## Mean nearest-neighbour distance and formation energy of crystals of three elements: calculated values

Using the unnamed code with PBE, I calculated the mean nearest-neighbour distance and formation energy of 14 crystals of three elements, and these are the values. The mean atomic mass requires no calculation beyond the formula itself.

```json
[
  {"crystal": "NiPtSi2", "structure": "Pmn2_1", "mean nearest-neighbour distance (Å)": 2.366, "mean atomic mass (u)": 77.5, "formation energy (eV/atom)": -0.573},
  {"crystal": "Fe3Co4Ni5", "structure": "Pmmm", "mean nearest-neighbour distance (Å)": 2.488, "mean atomic mass (u)": 58.1, "formation energy (eV/atom)": -0.053},
  {"crystal": "HfNbO4", "structure": "C2/m", "mean nearest-neighbour distance (Å)": 2.021, "mean atomic mass (u)": 55.9, "formation energy (eV/atom)": -2.958},
  {"crystal": "Cs4PBr", "structure": "R-3m", "mean nearest-neighbour distance (Å)": 3.558, "mean atomic mass (u)": 107.1, "formation energy (eV/atom)": -0.733},
  {"crystal": "GaInSb2", "structure": "R3m", "mean nearest-neighbour distance (Å)": 2.741, "mean atomic mass (u)": 107.0, "formation energy (eV/atom)": -0.122},
  {"crystal": "Mg4Cd3O7", "structure": "R-3m", "mean nearest-neighbour distance (Å)": 2.227, "mean atomic mass (u)": 39.0, "formation energy (eV/atom)": -1.910},
  {"crystal": "AlGa5P6", "structure": "P31m", "mean nearest-neighbour distance (Å)": 2.381, "mean atomic mass (u)": 46.8, "formation energy (eV/atom)": -0.458},
  {"crystal": "Zn3CdO4", "structure": "P3m1", "mean nearest-neighbour distance (Å)": 2.013, "mean atomic mass (u)": 46.6, "formation energy (eV/atom)": -1.283},
  {"crystal": "Ga2SbP", "structure": "F-43m", "mean nearest-neighbour distance (Å)": 2.482, "mean atomic mass (u)": 73.0, "formation energy (eV/atom)": -0.214},
  {"crystal": "Co5Ru3Si8", "structure": "Cm", "mean nearest-neighbour distance (Å)": 2.336, "mean atomic mass (u)": 51.4, "formation energy (eV/atom)": -0.518},
  {"crystal": "NbAlCo2", "structure": "P4/mmm", "mean nearest-neighbour distance (Å)": 2.525, "mean atomic mass (u)": 59.4, "formation energy (eV/atom)": -0.355},
  {"crystal": "Sc4InN5", "structure": "C2/m", "mean nearest-neighbour distance (Å)": 2.229, "mean atomic mass (u)": 36.5, "formation energy (eV/atom)": -1.426},
  {"crystal": "TaNb2N3", "structure": "Amm2", "mean nearest-neighbour distance (Å)": 2.228, "mean atomic mass (u)": 68.1, "formation energy (eV/atom)": -1.136},
  {"crystal": "Y4Sb2Se3", "structure": "P-43m", "mean nearest-neighbour distance (Å)": 2.897, "mean atomic mass (u)": 92.9, "formation energy (eV/atom)": -1.003}
]
```

The formation energy ranges from -2.958 eV/atom for HfNbO4 to -0.053 eV/atom for Fe3Co4Ni5. Broadly, the formation energy rises with the mean nearest-neighbour distance across the table, though not in every case. Compared with Ga2SbP, Cs4PBr has a larger mean nearest-neighbour distance (3.558 Å against 2.482 Å) and still a formation energy that is lower (-0.733 eV/atom against -0.214 eV/atom). I find a further exception in AlGa5P6 and Y4Sb2Se3. For AlGa5P6 I get a mean nearest-neighbour distance of 2.381 Å and a formation energy of -0.458 eV/atom, whereas Y4Sb2Se3, with the larger mean nearest-neighbour distance of 2.897 Å, has a formation energy of -1.003 eV/atom, which is lower. Taking the 3 crystals that contain oxygen separately, I get a mean formation energy of -2.050 eV/atom. The other crystals average -0.599 eV/atom.